### Computed density, degree of spin polarisation near the Fermi level and mean nearest-neighbour distance for a set of crystals that contain vanadium

This table contains calculated density, degree of spin polarisation near the Fermi level and mean nearest-neighbour distance for 10 crystals that contain vanadium. Method: vdW-DF-cx. Code: SIESTA. Mean atomic mass: computed from the formula, independent of the calculations.

```
crystal   structure  mean atomic mass (u)  density (g/cm³)  degree of spin polarisation (%)  mean nearest-neighbour distance (Å)
ScVCl6        P-31m                    39            2.585                              100                                2.393
ScVF6         P-31m                    26            2.978                              100                                1.970
ScVBr6        P-31m                    72            4.136                              100                                2.555
VSnS4          P2/m                    50            4.144                               49                                2.415
RbVCuN2       P-4m2                    46            4.760                               63                                2.170
VGe2Sn        P-4m2                    79            4.993                               88                                2.516
VCrTe4         P2/m                   102            6.620                               69                                2.705
ZrV            Cmmm                    71            6.735                                4                                2.758
VPtTe2S2       P2/m                    94            7.172                               42                                2.504
VFe       CsCl type                    53            7.682                               61                                2.466
```

The table shows a broad inverse relation between density and degree of spin polarisation near the Fermi level: a higher density usually accompanies a lower degree of spin polarisation near the Fermi level. A deviation: VCrTe4 has density 6.620 g/cm³ and degree of spin polarisation near the Fermi level 69 %, while VSnS4 has density 4.144 g/cm³ and degree of spin polarisation near the Fermi level 49 %. Although the density of VCrTe4 is higher, its degree of spin polarisation near the Fermi level is higher. Averaged over the 3 crystals that contain scandium, the degree of spin polarisation near the Fermi level is 100 %. The average over the others is 54 %.